The table below lists the mean nearest-neighbour distance and work function of 11 films with (001) faces, all calculated with PBE in SIESTA 5.4.2.

| crystal | crystal structure | film | mean nearest-neighbour distance (Å) | work function (eV) |
|---|---|---|---|---|
| RuSi(001) | P2_13 | 4.7 Å | 2.4071 | 4.554 |
| VNi2(001) | Immm | 18.8 Å | 2.5101 | 4.511 |
| AlCu2Ru2(001) | – | 7 Å, Cu at the surface | 2.5925 | 4.313 |
| NiSi(001) | Pnma | 5.6 Å | 2.2723 | 4.164 |
| Al(001) | fcc | 22.2 Å | 2.8558 | 4.078 |
| Ni2Cu3(001) | C2/m | 12.0 Å | 2.4634 | 4.005 |
| Sn(001) | – | 8 Å, Sn at the surface | 3.1155 | 3.781 |
| InSn4(001) | – | 8 Å, In at the surface | 3.0961 | 3.614 |
| TiCu(001) | P4/nmm | 17.8 Å | 2.5932 | 3.135 |
| Al3Ru2(001) | – | 7 Å, Al at the surface | 2.5335 | 3.034 |
| HfN(001) | rock salt | 11.3 Å | 2.2366 | 2.039 |

In this set, the mean nearest-neighbour distance does not follow the work function in any recognisable way. Of all the crystals listed, Sn(001) has the largest mean nearest-neighbour distance (3.1155 Å) and HfN(001) the smallest (2.2366 Å).